The following table gives calculated surface energy and mean nearest-neighbour distance for 11 films that contain silicon. The calculations used PET-OMat-S and were carried out in UPET.

| crystal | crystal structure | film | surface energy (J/m²) | mean nearest-neighbour distance (Å) |
|---|---|---|---|---|
| SiN2(110) | Pa-3 | 6.3 Å | 4.04 | 1.599 |
| FeSi(001) | P2_13 | 20.0 Å | 2.22 | 2.281 |
| VSi2(0001) | P6_422 | 8.5 Å | 1.98 | 2.465 |
| W3Si4Ge2(010) | Fmm2 | 6.9 Å | 1.67 | 2.576 |
| ZrTiSi3Ge(100) | C2 | 8.7 Å | 1.42 | 2.537 |
| CoPtSi4(11-20) | R-3m | 5.8 Å | 1.30 | 2.311 |
| NiRuSiSn(100) | Pmn2_1 | 3.7 Å | 1.24 | 2.385 |
| ZrPtSi2(100) | Pmn2_1 | 12.3 Å | 1.17 | 2.557 |
| NiSi2(111) | fluorite | 6.3 Å | 1.14 | 2.331 |
| NiPdSiGe(100) | Pmn2_1 | 5.0 Å | 1.13 | 2.343 |
| NiSi(110) | P4/mmm | 9.2 Å | 1.02 | 2.421 |

The largest mean nearest-neighbour distance in the table belongs to W3Si4Ge2(010), and the smallest mean nearest-neighbour distance belongs to SiN2(110). The surface energy and the mean nearest-neighbour distance of these crystals do not follow each other in any clear way.